## Data set on crystals of space group P6_3/mcm, with density, lattice parameter a and minimum optical phonon frequency

The values below were calculated, not measured. They cover density, lattice parameter a and minimum optical phonon frequency for 7 crystals of space group P6_3/mcm and were obtained with r2SCAN in the unnamed plane-wave code.

| crystal | density (g/cm³) | a (Å) | min. optical phonon at Γ (cm⁻¹) |
|---|---|---|---|
| La5Pb3Br | 7.911 | 9.7988 | 38.3 |
| La5Pb3C | 7.858 | 9.5645 | -28.6 |
| La5Pb3Cl | 7.819 | 9.7430 | 38.1 |
| La5Pb3 | 7.690 | 9.5910 | 11.8 |
| La5Sb3 | 6.638 | 9.5778 | 53.7 |
| La5In3 | 6.179 | 9.5151 | -44.4 |
| Ba3P | 3.115 | 8.2073 | 42.9 |

The highest density was found for La5Pb3Br, at 7.911 g/cm³. The lowest density was that of Ba3P, at 3.115 g/cm³. A tendency showed between lattice parameter a and density: the two mostly rose together. La5Pb3 and La5Pb3C did not fit the tendency. La5Pb3 had the larger lattice parameter a, 9.5910 Å against 9.5645 Å, and still the lower density, 7.690 g/cm³ against 7.858 g/cm³. A mean density of 7.819 g/cm³ was found for the 4 crystals that contain lead, and of 5.311 g/cm³ for the others. The phonon frequencies in the table were recorded with imaginary modes given as negative values. A negative value therefore indicated that the structure was unstable in this form.